Films with (001) faces: calculated minimum direct gap and ionisation energy

For 11 films with (001) faces, the minimum direct gap and ionisation energy were calculated with PBEsol using VASP 6.6.1, and the values are given below.

```
crystal	crystal structure	film	minimum direct gap (eV)	ionisation energy (eV)
Si(001)	Cmcm	12.7 Å, H-capped	0.5	4.4
ZrHfO4(001)	P2_1	5.2 Å	3.2	4.6
Zn3W3Se4O8(001)	–	7 Å, Se at the surface	0.7	4.8
HfO2(001)	I4_1/amd	10.5 Å	3.7	6.0
BaZrS3(001)	Pnma	6.9 Å	1.6	6.0
HfTiSeO3(001)	–	7 Å, Se at the surface	1.4	6.1
TiO2(001)	–	9 Å, O at the surface	2.8	6.7
AlGaS3(001)	C2/m	6.8 Å	2.2	6.7
YAsO4(001)	I4_1/a	8.4 Å	3.7	7.4
RbReO4(001)	I4_1/a	9.7 Å	4.3	7.6
NaClO4(001)	Cmcm	7.1 Å	6.0	7.6
```

A tendency is seen for the ionisation energy to rise with the minimum direct gap: a larger minimum direct gap mostly goes with a higher ionisation energy. This tendency is not followed by ZrHfO4(001) and HfTiSeO3(001). Although ZrHfO4(001) has the larger minimum direct gap (3.2 eV, compared with 1.4 eV for HfTiSeO3(001)), its ionisation energy of 4.6 eV is lower than the 6.1 eV of HfTiSeO3(001).